### Results for films that contain iron: work function and net spin moment per atom

The following table gives calculated values of the work function and net spin moment per atom for 11 films that contain iron. All calculations were carried out with revPBE in SIESTA. The crystal structures had been relaxed beforehand with PBEsol.

```
crystal            crystal structure                     film  work function (eV)  net moment per atom (μB)
Mg3Fe3Cl2F10(100)                  –  10 Å, Cl at the surface                5.75                       0.7
Fe9Pt5Ru6(111)                     –  11 Å, Ru at the surface                5.02                       1.2
MgFeF4(100)                        –   10 Å, F at the surface                4.99                       0.7
Fe3Ni(111)                Cu3Au type                    8.1 Å                4.64                       2.1
Fe3Pt(111)                Cu3Au type                    4.2 Å                4.57                       2.3
Mg3Fe3H2F10(100)                   –   10 Å, H at the surface                4.55                       0.7
Fe2CoPd(110)                  P4/mmm                    3.8 Å                4.27                       2.0
FeCo4(110)                    I4/mmm                    3.5 Å                4.14                       2.0
FeCoNi(100)                     I4mm                    3.7 Å                3.66                       1.8
FeCoO2(110)                   P4/mmm                    6.3 Å                3.46                       1.7
SrFe2O3(100)                    Cmmm                    5.8 Å                2.60                       1.1
```

The 3 crystals that contain fluorine had a mean net spin moment per atom of 0.7 μB, the others one of 1.8 μB. In this table, knowing the net spin moment per atom of a crystal said little about its work function.